**Surface energy and mean nearest-neighbour distance of films with (11-20) faces**

For 18 films with (11-20) faces, I computed the surface energy and mean nearest-neighbour distance with UPET at the PET-OMat-S+D3(BJ) level, and the results are collected in the following table.

```
crystal          crystal structure    film  surface energy (J/m²)  mean nearest-neighbour distance (Å)
NaSbTe2(11-20)                R-3m  10.9 Å                    0.6                                2.995
InSb(11-20)               wurtzite   9.2 Å                    0.5                                2.837
ZnHg4Te5(11-20)                R3m   4.5 Å                    0.2                                2.721
GaSb(11-20)               wurtzite   4.3 Å                    0.6                                2.631
In3As2P(11-20)                P3m1   8.6 Å                    0.7                                2.592
CdSnSbP(11-20)                 R3m   6.6 Å                    0.6                                2.580
CdS(11-20)                wurtzite   4.1 Å                    0.5                                2.480
AgBiS2(11-20)                 R-3m   6.2 Å                    0.5                                2.457
AlTlAsP(11-20)                P3m1   8.2 Å                    0.6                                2.448
GaAlAs2(11-20)                P3m1   6.0 Å                    0.8                                2.448
Al2AsP(11-20)                  R3m  11.8 Å                    1.0                                2.367
GaAlP2(11-20)                  R3m   5.8 Å                    1.1                                2.338
Al2Ga3P5(11-20)                R3m   3.9 Å                    0.9                                2.306
Gd2O3(11-20)                 P-3m1   7.4 Å                    1.6                                2.208
GaInN2(11-20)                 P3m1  10.1 Å                    1.5                                1.973
Na2PdC2(11-20)               P-3m1   6.7 Å                    0.6                                1.903
AlGaO3(11-20)                  R3c   4.9 Å                    1.9                                1.843
AlN(11-20)                wurtzite   6.3 Å                    2.7                                1.826
```

A larger mean nearest-neighbour distance usually goes with a lower surface energy in this table. Compared with Na2PdC2(11-20), Al2AsP(11-20) has a larger mean nearest-neighbour distance, 2.367 Å against 1.903 Å. Its surface energy, however, is higher: 1.0 J/m² for Al2AsP(11-20) and 0.6 J/m² for Na2PdC2(11-20). The 7 crystals that contain aluminium have a mean surface energy of 1.3 J/m², and the others one of 0.7 J/m². Of the crystals in the table, AlN(11-20) has the highest surface energy (2.7 J/m²) and ZnHg4Te5(11-20) the lowest (0.2 J/m²).